For 14 crystals that contain bismuth, I calculated the effective electron mass and mean nearest-neighbour distance with vdW-DF-C09, using SIESTA. The values are collected below.

| crystal | electron mass (mₑ) | mean nearest-neighbour distance (Å) |
|---|---|---|
| CsBiSe2 (R-3m) | 0.175 | 3.11 |
| ScAlBi2O6 (R3) | 1.179 | 2.05 |
| Ge2Bi2Te4S (R3m) | 0.200 | 2.93 |
| Na2NbBiO6 (R3) | 0.736 | 2.06 |
| Bi4SeS3Cl4 (Pm) | 0.405 | 2.79 |
| BiSeS (C2/m) | 0.237 | 2.60 |
| CuBiO2 (Immm) | 0.340 | 1.93 |
| LiBiSe2 (R-3m) | 0.179 | 2.83 |
| Bi4SeS5 (Pm) | 0.157 | 2.81 |
| NaBiSe2 (R-3m) | 0.170 | 2.98 |
| BiSeCl (Pnma) | 0.334 | 2.87 |
| InBiTeSe2 (R3m) | 0.193 | 2.90 |
| Bi4Se3S3 (P2/m) | 0.135 | 2.84 |
| GeBi2Te2Se2 (R3m) | 0.138 | 2.94 |

At the upper end of the effective electron mass values is ScAlBi2O6 with 1.179 mₑ. At the lower end is Bi4Se3S3 with 0.135 mₑ. Crystals with a larger effective electron mass tend to have a smaller mean nearest-neighbour distance, although the trend is not strict. This does not hold for Ge2Bi2Te4S and Bi4SeS5. Although the effective electron mass of Ge2Bi2Te4S is larger (0.200 mₑ compared with 0.157 mₑ), its mean nearest-neighbour distance is larger (2.93 Å compared with 2.81 Å). CuBiO2 and BiSeCl have nearly the same effective electron mass (0.340 mₑ and 0.334 mₑ), but clearly different mean nearest-neighbour distances (1.93 Å and 2.87 Å).